Calculated density and mean nearest-neighbour distance of crystals of space group P6_3mc that contain oxygen

For 14 crystals of space group P6_3mc that contain oxygen, the table gives the density and mean nearest-neighbour distance as calculated with PET-OMat-S. The calculations were run in UPET. The mean atomic mass follows from the formula of each crystal, so it is known before any calculation is run.

```
crystal	density (g/cm³)	mean atomic mass (u)	mean nearest-neighbour distance (Å)
ZrSiO4	2.14	30.6	1.69
VAlO4	1.80	23.7	1.73
CdHClO	4.27	41.2	1.75
CaHClO	2.34	23.1	1.76
AlSbO4	2.45	35.5	1.76
ZrTiO4	2.02	33.8	1.85
Li6MnO4	2.49	14.6	1.92
SiSn6O8	5.06	57.9	1.96
LiCoO2	4.95	24.5	1.96
MgZn2O3	4.55	33.8	2.00
CdCu2O3	5.99	47.9	2.00
BaNiO3	5.95	48.8	2.08
Na6MnO4	2.73	23.4	2.22
La4NiS6O	5.20	68.6	2.52
```

Across most of the table, the crystals with a larger mean nearest-neighbour distance are also the ones with a higher density. One exception is Na6MnO4 compared with SiSn6O8: its mean nearest-neighbour distance is larger, 2.22 Å against 1.96 Å, but its density of 2.73 g/cm³ is lower than the 5.06 g/cm³ of SiSn6O8. At 2.52 Å, the mean nearest-neighbour distance of La4NiS6O is the largest in this set, while ZrSiO4 has the smallest mean nearest-neighbour distance, 1.69 Å.